## Computed net spin moments per atom for crystals that contain silicon

Calculations with r2SCAN in VASP supply the net spin moments per atom of 7 crystals that contain silicon, which the following table sets side by side. The structures come from an earlier relaxation with PBE+U. The mean atomic mass does not come from the calculations. It follows directly from the chemical formula.

```
crystal	structure	mean atomic mass (u)	net moment per atom (μB)
LiFeSiO4	Pnma	22.1	0.00
MgMnSiO4	Pnma	24.5	0.00
NaCoSiO4	Pnma	24.9	0.00
K2NiSi2O6	Fdd2	26.3	0.18
VAgSi2O6	C2/c	31.1	0.20
Sr3MnSi2O8	C2/c	35.9	0.36
VAg2SiO5	P4/nmm	41.6	0.11
```

Where the net spin moment per atom is larger, the mean atomic mass tends to be higher too. With a net spin moment per atom of 0.20 μB, VAgSi2O6 outranks VAg2SiO5 at 0.11 μB. Its mean atomic mass, however, comes out lower: 31.1 u for VAgSi2O6 against 41.6 u for VAg2SiO5.